### Net spin moments per atom of crystals that contain oxygen

For 6 crystals that contain oxygen, the table gives the net spin moments per atom as calculated in VASP 6.6.1 at the r2SCAN level. These calculations start from structures relaxed with PBE+U. Mean atomic masses need no calculation of the kind above. They are read off the chemical formula.

```
crystal	net moment per atom (μB)	mean atomic mass (u)
Na2Li3MnO4 (Aea2)	0.400	18.57
Y2CoAsO7 (Imma)	0.000	38.51
Sc2V3BiO9 (Cmc2_1)	0.000	39.71
MnNi2BiO6 (R3)	0.202	47.73
Ba2MnGe2O7 (P-42_1m)	0.000	48.90
Tl2NiC2O6 (R-3)	0.182	53.41
```

The mean atomic mass does not follow the net spin moment per atom in any clear way here. Averaged over the 3 crystals that contain manganese, the net spin moment per atom is 0.201 μB. For the rest it is 0.061 μB. Whether all of these crystals can be made is not shown by such calculations. Some exist only on paper.